**The density and lattice parameter a of crystals of space group I-42d that contain sulfur from calculation**

I calculated the density and lattice parameter a of 6 crystals of space group I-42d that contain sulfur with CHGNet 0.3.0, using the chgnet package, and collect the results in the table below. The mean atomic mass is given for reference and comes from the chemical formula, not from any calculation.

```
crystal  density (g/cm³)   a (Å)  mean atomic mass (u)
AlCuS2              3.43  5.3793                  38.7
AlAgS2              3.81  5.7877                  49.7
GaCuS2              4.29  5.3600                  49.3
AgGaS2              4.55  5.7844                  60.4
CuInS2              4.64  5.5579                  60.6
InAgS2              4.72  5.9012                  71.7
```

At 5.9012 Å, the lattice parameter a of InAgS2 is the largest in the table. The smallest lattice parameter a, 5.3600 Å, belongs to GaCuS2. On the whole, the mean atomic mass rises with the lattice parameter a: where the lattice parameter a is larger, the mean atomic mass is mostly higher too. This does not hold for AlAgS2 and CuInS2. Although AlAgS2 has the larger lattice parameter a (5.7877 Å against 5.5579 Å), its mean atomic mass (49.7 u) is lower than that of CuInS2 (60.6 u). Of the crystals in the table, 3 contain copper. Their lattice parameter a averages 5.4324 Å, against 5.8244 Å for all others.